We calculated the band gaps of 9 crystals of space group P6_222 with LDA, running the calculations in GPAW. The table gathers the results. The structures used here were relaxed beforehand with PBEsol, another method. Note the difference in origin: the mean atomic mass follows from the formula, not from the calculations.

| crystal | mean atomic mass (u) | band gap (eV) |
|---|---|---|
| MoPb2 | 170.12 | 0.0 |
| WSn2 | 140.42 | 0.0 |
| MoSn2 | 111.12 | 0.2 |
| Mg2Pd | 51.68 | 0.0 |
| Mg2Cu | 37.39 | 0.0 |
| GeO2 | 34.88 | 3.1 |
| TiO2 | 26.62 | 3.4 |
| SiO2 | 20.03 | 5.4 |
| CO2 | 14.67 | 6.2 |

In this table, band gap and mean atomic mass tend to pull against each other, with a larger band gap in most cases pairing with a lower mean atomic mass. Not every pair follows this rule. MoSn2 has a larger band gap than Mg2Cu (0.2 eV against 0.0 eV), yet its mean atomic mass is higher: 111.12 u against 37.39 u. Group the crystals by whether they contain oxygen. The 4 that do have a mean band gap of 4.5 eV, the others one of 0.0 eV.